## Calculated band gap and effective hole mass of crystals of three elements

For 9 crystals of three elements, the band gap and effective hole mass were calculated with PBEsol in Elk and are given in the table. The structures were not relaxed with the method used here but with r2SCAN.

| crystal | band gap (eV) | hole mass (mₑ) |
|---|---|---|
| NaAgCl2 (P3m1) | 1.9 | 1.43 |
| YInN2 (P3m1) | 1.2 | 0.44 |
| KAgCl2 (P-3m1) | 2.5 | 1.47 |
| InAlSb2 (P3m1) | 0.3 | 0.07 |
| Al2SbAs (R3m) | 0.4 | 0.19 |
| CaMg2N2 (P-3m1) | 2.1 | 0.46 |
| CsBaH3 (cubic perovskite) | 2.0 | 0.71 |
| GaBP2 (P-4m2) | 0.3 | 0.24 |
| CsCaH3 (cubic perovskite) | 2.9 | 0.85 |

The band gap and the effective hole mass tend to rise together across the table. CaMg2N2 and NaAgCl2 are one exception to this tendency: CaMg2N2 has the larger band gap (2.1 eV against 1.9 eV), yet its effective hole mass is smaller (0.46 mₑ against 1.43 mₑ). KAgCl2 has the largest effective hole mass in the set, 1.47 mₑ, while InAlSb2 has the smallest effective hole mass, 0.07 mₑ.